Calculated lattice parameter c and shear modulus for crystals of space group C2

For 15 crystals of space group C2, the lattice parameter c and shear modulus were calculated with r2SCAN in VASP, and the results are collected below. The column with the mean atomic mass comes from the formula of each crystal, not from the calculations.

| crystal | c (Å) | shear modulus (GPa) | mean atomic mass (u) |
|---|---|---|---|
| Al3GaOs2 | 4.9815 | 124 | 88.52 |
| Al3GaRu2 | 4.9615 | 112 | 58.80 |
| Al3GaFe2 | 4.8154 | 96 | 43.73 |
| Si2CO6 | 5.0810 | 69 | 18.24 |
| LaYSi2O7 | 4.7340 | 48 | 36.00 |
| Si2GeO6 | 5.4997 | 37 | 24.98 |
| Cd2Ge2AsP3 | 5.8357 | 37 | 67.24 |
| Cd2Si2SbAs3 | 6.0679 | 32 | 78.44 |
| Cd2Sn2AsP3 | 5.9990 | 30 | 78.76 |
| Mg2Ge2SbAs2P | 6.0444 | 28 | 62.06 |
| Al2Ag2SO3 | 5.5567 | 28 | 43.72 |
| TiGe2O6 | 5.7733 | 16 | 32.12 |
| In2Ag2Te3Se | 6.4046 | 14 | 113.39 |
| In2Ag2TeSe3 | 6.2735 | 14 | 101.24 |
| Cs2AlGaS4 | 5.8391 | 8 | 61.35 |

The highest shear modulus belongs to Al3GaOs2 (124 GPa) and the lowest to Cs2AlGaS4 (8 GPa). On the whole, the lattice parameter c is smaller where the shear modulus is higher, although the rule is not strict. One exception is Cd2Si2SbAs3, which has a higher shear modulus than TiGe2O6 (32 GPa against 16 GPa) but a larger lattice parameter c (6.0679 Å against 5.7733 Å). Averaged over the 4 crystals that contain gallium, the shear modulus comes to 85 GPa. For the remaining crystals the mean is 32 GPa.